# Band gaps for a set of crystals of space group I-4m2

In the table below are the band gaps of 6 crystals of space group I-4m2. These values were not taken from elsewhere but calculated by us with rSCAN in GPAW. The geometries entering these calculations come from an earlier relaxation with PBE. The mean atomic mass in the table is not a result of the calculations but follows directly from the formula.

```
crystal     mean atomic mass (u)  band gap (eV)
Al2GaAs2P                     51            1.7
MgCd2Se3                      81            1.5
YSc2InN4                      44            1.2
BeHg2Te2Se                   124            0.3
GePb                         140            0.0
ZnHg2Te2Se                   133            0.0
```

On the whole, crystals with a larger band gap tend to have a lower mean atomic mass, although the trend is not without exceptions. The comparison between Al2GaAs2P and YSc2InN4 runs the other way. Although the band gap of Al2GaAs2P is larger, at 1.7 eV against 1.2 eV, its mean atomic mass is higher, at 51 u against 44 u.